# Calculated defect formation energy, maximum shift of a host atom and outward shift of the neighbours for point defects in crystals that contain antimony

Listed here are 9 point defects in crystals that contain antimony together with their defect formation energy, maximum shift of a host atom and outward shift of the neighbours, which were obtained from PET-OMat-S calculations in UPET.

```json
[
  {"crystal": "Al8Sb3AsP4", "crystal structure": "R3m", "defect": "Al-on-P antisite (site 2 of 2), cell of 32 atoms", "defect formation energy (eV)": 3.261, "max. shift of a host atom (Å)": 0.19, "mean outward shift of neighbours (Å)": 0.06},
  {"crystal": "Al2Ga2Sb3As", "crystal structure": "Pm", "defect": "Sb vacancy (site 3 of 3), cell of 31 atoms", "defect formation energy (eV)": 2.424, "max. shift of a host atom (Å)": 0.81, "mean outward shift of neighbours (Å)": -0.31},
  {"crystal": "AlB3Sb2P2", "crystal structure": "Cmm2", "defect": "P vacancy, cell of 31 atoms", "defect formation energy (eV)": 0.537, "max. shift of a host atom (Å)": 2.28, "mean outward shift of neighbours (Å)": -0.48},
  {"crystal": "GaSb", "crystal structure": "wurtzite", "defect": "Sb vacancy, cell of 35 atoms", "defect formation energy (eV)": 2.614, "max. shift of a host atom (Å)": 0.94, "mean outward shift of neighbours (Å)": -0.14},
  {"crystal": "Sc2Ni2BiSb", "crystal structure": "R3m", "defect": "Ni-on-Sc antisite (10-fold site), cell of 24 atoms", "defect formation energy (eV)": 3.046, "max. shift of a host atom (Å)": 0.12, "mean outward shift of neighbours (Å)": -0.01},
  {"crystal": "Ca4In4SbAs3", "crystal structure": "R3m", "defect": "Ca vacancy (site 2 of 2), cell of 23 atoms", "defect formation energy (eV)": 2.620, "max. shift of a host atom (Å)": 0.24, "mean outward shift of neighbours (Å)": -0.01},
  {"crystal": "Al3Ga2Sb2As3", "crystal structure": "R3m", "defect": "Sb vacancy (next to 4 Al), cell of 29 atoms", "defect formation energy (eV)": 2.550, "max. shift of a host atom (Å)": 0.48, "mean outward shift of neighbours (Å)": -0.27},
  {"crystal": "InSb", "crystal structure": "zinc blende", "defect": "In-on-Sb antisite, cell of 32 atoms", "defect formation energy (eV)": 1.462, "max. shift of a host atom (Å)": 0.02, "mean outward shift of neighbours (Å)": -0.02},
  {"crystal": "In6Sb5As", "crystal structure": "P3m1", "defect": "In vacancy (site 1 of 6), cell of 35 atoms", "defect formation energy (eV)": 2.143, "max. shift of a host atom (Å)": 0.48, "mean outward shift of neighbours (Å)": -0.37}
]
```

Moving to entries with a higher defect formation energy, one usually finds that the outward shift of the neighbours is larger as well. One deviation concerns the Sb vacancy in Al2Ga2Sb3As and the In-on-Sb antisite in InSb, where the defect formation energy is higher for the Sb vacancy in Al2Ga2Sb3As (2.424 eV, compared with 1.462 eV for the In-on-Sb antisite in InSb) but the outward shift of the neighbours of the Sb vacancy in Al2Ga2Sb3As (-0.31 Å) is smaller than that of the In-on-Sb antisite in InSb (-0.02 Å). The lowest defect formation energy is found for the P vacancy in AlB3Sb2P2 (0.537 eV), the highest defect formation energy for the Al-on-P antisite in Al8Sb3AsP4 (3.261 eV). The defects are neutral, and their energies refer to atoms exchanged with the pure elements.